**Computed minimum direct gap, electron affinity and mean nearest-neighbour distance across films with (010) faces**

Each row below is one of 8 films with (010) faces, with its minimum direct gap, electron affinity and mean nearest-neighbour distance as calculated by the unnamed code using r2SCAN.

| crystal | crystal structure | film | minimum direct gap (eV) | electron affinity (eV) | mean nearest-neighbour distance (Å) |
|---|---|---|---|---|---|
| MgZnO2(010) | Pmc2_1 | 22.4 Å | 2.1 | 3.036 | 1.95 |
| InAgS2(010) | Pna2_1 | 12.3 Å | 1.5 | 4.603 | 2.46 |
| Cs2CuAuO2(010) | C2/m | 8.7 Å | 1.1 | 1.383 | 2.22 |
| BaSe2(010) | C2/c | 7.2 Å | 1.0 | 2.879 | 2.68 |
| ScIn2Cu3O6(010) | C2/m | 9.8 Å | 0.9 | 3.491 | 1.89 |
| NaCdSb(010) | Pnma | 11.8 Å | 0.6 | 3.469 | 2.96 |
| ZnCd2Hg3Te3S3(010) | Cm | 19.5 Å | 0.5 | 4.987 | 2.53 |
| Na2LiRh3O6(010) | C2/m | 14.1 Å | 0.2 | 3.433 | 2.08 |

The mean nearest-neighbour distance spans from 1.89 Å for ScIn2Cu3O6(010) up to 2.96 Å for NaCdSb(010). Knowing the minimum direct gap of a crystal here tells you little about its mean nearest-neighbour distance.